# A table of crystals that contain magnesium with their formation energy and band gap

Each row is one of 12 crystals that contain magnesium. The formation energy and band gap come from calculations with r2SCAN. The program was VASP.

```
crystal         structure  formation energy (eV/atom)  band gap (eV)
Mg6CuSb              Amm2                     −0.0253          0.000
Mg10TlCd               C2                     −0.0284          0.000
Mg2Co3Pt3C2         P-4m2                     −0.1019          0.000
Ca7MgC16             Fmmm                     −0.1116          2.239
MgGeSbAs             Ama2                     −0.1681          0.000
MgPd3          Cu3Au type                     −0.4724          0.000
Mg2ZnCd2HgTe6          P1                     −0.6580          1.358
Mg5ZnSe6             Cmmm                     −1.2986          1.141
Mg3ZnS4             P-43m                     −1.4755          3.592
MgHfN2              I-42d                     −1.5664          2.936
LaMgNO             P4/mmm                     −1.9639          0.637
MgVPO6                 Cm                     −2.5454          2.463
```

Compare the formation energy with the band gap. In most cases the crystal whose formation energy is higher has the smaller band gap. Compare Ca7MgC16 and LaMgNO. Ca7MgC16 has the higher formation energy, −0.1116 eV/atom against −1.9639 eV/atom. But its band gap, 2.239 eV, is larger than the 0.637 eV of LaMgNO. Of all the crystals here, Mg6CuSb has the highest formation energy: −0.0253 eV/atom. At the other end sits MgVPO6, with −2.5454 eV/atom.